For 11 crystals of two elements, we worked out the minimum optical phonon frequency, c-axis lattice thermal conductivity at 300 K and band gap. The method was r2SCAN, and the program was the unnamed code. The table shows the values.

```
crystal,min. optical phonon at Γ (cm⁻¹),c-axis lattice thermal conductivity at 300 K (W/(m K)),band gap (eV)
HgS (R3m),19.0,0.9,0.000
HgO (P3_221),37.5,2.3,1.727
CaF2 (rutile),39.7,10.8,7.596
CdS (R3m),29.6,11.2,1.612
SiO2 (I-42d),142.2,12.7,6.559
SiGe (P-6m2),57.1,26.9,0.362
ZnS (R3m),49.5,31.3,2.762
InP (P4_2/mnm),20.4,32.7,1.168
Al2O3 (R-3c),306.4,38.1,7.137
CO2 (P4_12_12),164.9,51.7,7.527
Si3Ge (R3m),101.3,67.4,0.723
```

The highest c-axis lattice thermal conductivity at 300 K belongs to Si3Ge, with 67.4 W/(m K). The lowest c-axis lattice thermal conductivity at 300 K belongs to HgS, with 0.9 W/(m K). In most cases, a higher minimum optical phonon frequency goes with a higher c-axis lattice thermal conductivity at 300 K. There may be exceptions.

The trend does not hold for CaF2 and InP. CaF2 has a minimum optical phonon frequency of 39.7 cm⁻¹ and InP one of 20.4 cm⁻¹. Still, the c-axis lattice thermal conductivity at 300 K of CaF2 is lower: 10.8 W/(m K) against 32.7 W/(m K). SiO2 and ZnS do not follow the trend either. The c-axis lattice thermal conductivity at 300 K of SiO2 (12.7 W/(m K)) is lower than the c-axis lattice thermal conductivity at 300 K of ZnS (31.3 W/(m K)). This is even though the minimum optical phonon frequency of SiO2 (142.2 cm⁻¹) is higher than that of ZnS (49.5 cm⁻¹). We can follow one element down its group: ZnS 31.3 W/(m K), CdS 11.2 W/(m K), HgS 0.9 W/(m K). The c-axis lattice thermal conductivity at 300 K drops from each crystal to the next.